**Density of states near the Fermi level, surface energy and work function of films that contain tellurium**

We calculated density of states near the Fermi level, surface energy and work function for 12 films that contain tellurium with PBE, using VASP 6.6.1, and put the results in the table below.

```
crystal	crystal structure	film	DOS within 0.2 eV of the Fermi level (states/eV per atom)	surface energy (J/m²)	work function (eV)
ZrTe(001)	Pnma	3.5 Å	1.510	1.042	4.0
PtTeS(11-20)	P3m1	7.7 Å	0.660	0.801	5.0
Pt3Te2Se4(010)	C2/m	5.8 Å	0.613	0.733	5.3
IrTe2(001)	Pa-3	9.8 Å	0.535	0.400	4.5
CoTe2(010)	Pnnm	15.7 Å	0.561	0.316	4.7
InTe(110)	rock salt	11.1 Å	0.502	0.301	4.4
Ta4InTe4Se4(001)	F-43m	5.6 Å	0.682	0.277	4.5
MnCdTe2(10-10)	P-3m1	11.0 Å	0.328	0.277	4.8
Zn2CrTe3(010)	Imm2	19.8 Å	0.446	0.225	4.8
TiSnAs2Te2(100)	Imm2	7.3 Å	0.365	0.175	4.6
ReTe2(001)	Pa-3	6.5 Å	0.575	0.167	4.0
ZrWTe8(100)	P422	13.2 Å	0.578	0.146	4.7
```

If you try to line up work function against density of states near the Fermi level here, no pattern really shows up.